Calculated values (optB88-vdW, SIESTA) of the density, band gap and mean nearest-neighbour distance are tabulated for 14 crystals of space group R-3m that contain sulfur. The mean atomic mass requires no calculation beyond the formula.

| crystal | density (g/cm³) | mean atomic mass (u) | band gap (eV) | mean nearest-neighbour distance (Å) |
|---|---|---|---|---|
| Sn2SeS | 5.3 | 87.1 | 0.0 | 2.99 |
| MnBi2S4 | 5.9 | 85.9 | 0.9 | 2.71 |
| Cd2SeS | 6.3 | 84.0 | 0.0 | 2.78 |
| TaS2 | 6.8 | 81.7 | 0.0 | 2.48 |
| RbLuS2 | 5.1 | 81.1 | 2.2 | 2.87 |
| NaBiS2 | 5.0 | 74.0 | 1.5 | 2.90 |
| RbLaS2 | 3.9 | 72.1 | 2.5 | 3.04 |
| LiBiS2 | 5.3 | 70.0 | 1.4 | 2.77 |
| SnS2 | 4.3 | 60.9 | 0.9 | 2.64 |
| NbS2 | 4.3 | 52.3 | 0.0 | 2.49 |
| RbScS2 | 3.3 | 48.6 | 1.7 | 2.79 |
| NaTiS2 | 3.1 | 33.7 | 0.0 | 2.58 |
| LiTiS2 | 3.1 | 29.7 | 0.0 | 2.51 |
| LiScS2 | 2.7 | 29.0 | 1.5 | 2.61 |

The density ranges from 2.7 g/cm³ for LiScS2 to 6.8 g/cm³ for TaS2. As a rule, the mean atomic mass rises with the density in this table.

An exception is TaS2: its density is higher than that of Sn2SeS (6.8 g/cm³ against 5.3 g/cm³), yet its mean atomic mass is lower (81.7 u against 87.1 u). Sn2SeS has the heavier atoms but is the less dense of the two, because its atoms take up more room: a volume per atom of 27.22 Å³ against 19.97 Å³ for TaS2. Density is the mean atomic mass divided by the volume per atom, so this accounts for the difference. Split by whether they contain lithium, the crystals give mean densities of 3.7 g/cm³ (3 crystals) and 4.8 g/cm³ (the rest).